Films with (001) faces: calculated mean nearest-neighbour distance and band gap

The table below lists mean nearest-neighbour distance and band gap for 8 films with (001) faces. All values were calculated with HSE06 in the unnamed plane-wave code.

| crystal | crystal structure | film | mean nearest-neighbour distance (Å) | band gap (eV) |
|---|---|---|---|---|
| ZnMoO4(001) | P2/c | 9.7 Å | 1.784 | 4.7 |
| Li2O(001) | Pnma | 5.8 Å | 1.846 | 3.6 |
| CuWO4(001) | P2/c | 10.0 Å | 1.820 | 3.0 |
| GaBiO3(001) | Pcca | 9.9 Å | 1.886 | 2.9 |
| LaBiO4(001) | C2/c | 10.3 Å | 2.111 | 2.3 |
| Sr2NF(001) | Fd-3m | 5.3 Å | 2.483 | 1.4 |
| AlSiP3(001) | Pnma | 9.1 Å | 2.236 | 0.8 |
| LaAs2(001) | P2_1/c | 15.2 Å | 2.666 | 0.6 |

Crystals with a larger band gap tend to have a smaller mean nearest-neighbour distance. Li2O(001) and CuWO4(001) go against this trend: Li2O(001) has the larger band gap of the two (3.6 eV against 3.0 eV), yet its mean nearest-neighbour distance is larger (1.846 Å against 1.820 Å). Among these crystals, LaAs2(001) has the largest mean nearest-neighbour distance (2.666 Å) and ZnMoO4(001) the smallest (1.784 Å).